Below are 14 crystals that contain vanadium. Their net spin moments per atom come from calculations with PBEsol in ABINIT. The column with the mean atomic mass needs no calculation. The formula is enough to find it.

```
crystal           net moment per atom (μB)  mean atomic mass (u)
Li3NbV3O8 (C2/m)                     0.120                  26.3
Zr3V (Fm-3m)                         0.465                  81.2
HfV3O8 (Pmmm)                        0.250                  38.3
VInO3 (R3c)                          0.393                  42.8
VMnSi2 (P2_1)                        0.213                  40.5
NbVO4 (Pc)                           0.333                  34.6
NbVO4 (Cmmm)                         0.301                  34.6
LiVF3 (R-3)                          0.000                  23.0
VO2 (Pnma)                           0.332                  27.6
TiVO4 (P-42_1m)                      0.167                  27.1
Mg4VN4 (P-43m)                       0.111                  22.7
V4GaS8 (F-43m)                       0.355                  40.8
Li8VO6 (R-3)                         0.067                  13.5
V3WO8 (P2/m)                         0.342                  38.7
```

There is a trend in the table. Crystals with a higher mean atomic mass tend to have a larger net spin moment per atom. VMnSi2 and NbVO4 (Pc) go against this trend. The mean atomic mass of VMnSi2 is higher (40.5 u against 34.6 u). But its net spin moment per atom is smaller (0.213 μB against 0.333 μB). The mean net spin moment per atom is 0.062 μB for the 3 crystals that contain lithium. It is 0.297 μB for the other crystals. The net spin moment per atom is largest for Zr3V, at 0.465 μB. It is smallest for LiVF3, at 0.000 μB.